### Computed effective hole mass and band gap of crystals that contain nitrogen

In SIESTA 5.4.2, we ran RPBE calculations on 6 crystals that contain nitrogen. The table holds the resulting effective hole mass and band gap. Before these calculations, the structures had been relaxed with another method, r2SCAN. Unlike the other columns, the mean atomic mass comes straight from the formula and not from the calculations.

```
crystal,structure,hole mass (mₑ),mean atomic mass (u),band gap (eV)
Al2B4P5N,C222,0.4,22.17,0.46
LaTiNO2,Pmma,0.5,46.56,0.83
LaHfNO2,Pmma,0.6,72.68,1.42
Al2B4PN5,C222,0.7,16.52,2.17
Ge3N4,P31c,1.4,39.13,2.35
Si3N4,P31c,1.4,20.04,4.72
```

If you compare the band gap and the effective hole mass column, you will see that a larger band gap mostly goes with a larger effective hole mass.